## Reading a table of bismuth-doped crystals: distance to the site's neighbours and change in volume per atom

The table below lists the distance to the site's neighbours and change in volume per atom of 6 bismuth-doped crystals, all calculated with PBEsol in VASP 6.6.1.

```
crystal    crystal structure                      defect  mean distance to neighbours (Å)  change in volume (%)
Na2TiMoO6                 R3  Bi-doped, cell of 40 atoms                            2.159                 3.192
KLiSnN2                P-4m2  Bi-doped, cell of 30 atoms                            2.215                 2.474
HfC                   P6_3mc  Bi-doped, cell of 32 atoms                            2.539                10.258
Cu2ZnSnS4              I-42m  Bi-doped, cell of 32 atoms                            2.624                 1.362
Rb2PtCl4              P4/mmm  Bi-doped, cell of 28 atoms                            2.705                 2.135
SiSn                    P3m1  Bi-doped, cell of 24 atoms                            2.877                 1.019
```

The distance to the site's neighbours and the change in volume per atom broadly move in opposite directions: the crystals with a larger distance to the site's neighbours are, for the most part, those with a smaller change in volume per atom. Compare Bi-doped HfC with Bi-doped Na2TiMoO6. The distance to the site's neighbours of Bi-doped HfC is larger (2.539 Å against 2.159 Å), while its change in volume per atom is larger (10.258 % against 3.192 %).